### Worked example: lattice parameter c, band gap and formation energy of crystals of space group Pmmm that contain selenium

We start with a table of 6 crystals of space group Pmmm that contain selenium. Its columns show the lattice parameter c, band gap and formation energy, each calculated with GPAW 26.7.0 at the r2SCAN level.

| crystal | c (Å) | band gap (eV) | formation energy (eV/atom) |
|---|---|---|---|
| Pb4TeSeS2 | 8.73 | 0.377 | -0.5851 |
| Pb4SeS3 | 8.52 | 0.578 | -0.6766 |
| Mg3PtTe2Se2 | 8.01 | 0.000 | -0.7712 |
| Mg3HgTe2Se2 | 8.29 | 0.000 | -0.8650 |
| Mg3SnTe2Se2 | 8.26 | 0.000 | -0.9150 |
| Mg3CdTe2Se2 | 8.19 | 0.642 | -0.9885 |

The formation energy and the lattice parameter c tend to rise together in this table, although not without exception. Not every pair follows this. The lattice parameter c of Mg3PtTe2Se2 (8.01 Å) is smaller than that of Mg3SnTe2Se2 (8.26 Å), even though Mg3PtTe2Se2 has a higher formation energy, -0.7712 eV/atom against -0.9150 eV/atom. The lattice parameter c ranges from 8.01 Å for Mg3PtTe2Se2 up to 8.73 Å for Pb4TeSeS2.